# Results for films that contain copper: mean nearest-neighbour distance and work function

The values in the table come from LDA calculations in the unnamed code and give the mean nearest-neighbour distance and work function of 10 films that contain copper.

```
crystal         crystal structure                     film  mean nearest-neighbour distance (Å)  work function (eV)
Cu4Pt(10-11)                 R-3m                    6.7 Å                                 2.43                5.15
CuAg2(001)                      –  12 Å, Cu at the surface                                 2.67                4.72
NiCu(110)                  P4/mmm                   10.3 Å                                 2.41                5.27
NiCu3(11-20)                 R-3m                    4.9 Å                                 2.37                4.80
NiCu2(110)               fluorite                    7.5 Å                                 2.30                5.17
CuRhF8(100)                  Imm2                    9.3 Å                                 1.79                8.93
Cu2AgSn(010)               P2_1/m                    4.3 Å                                 2.58                4.80
Cu3Pt(100)                   P2/m                    4.2 Å                                 2.43                5.59
Al6CuIrMo(100)               I4mm                    8.0 Å                                 2.47                4.57
V2CuO6(100)                   P-1                    6.7 Å                                 1.71                6.49
```

The work function is largest for CuRhF8(100), at 8.93 eV, and smallest for Al6CuIrMo(100), at 4.57 eV. Crystals with a larger work function tend to have a smaller mean nearest-neighbour distance, though the relation is not strict. An exception is Cu3Pt(100): its work function of 5.59 eV is larger than that of NiCu3(11-20) (4.80 eV), while its mean nearest-neighbour distance of 2.43 Å is larger than that of NiCu3(11-20) (2.37 Å).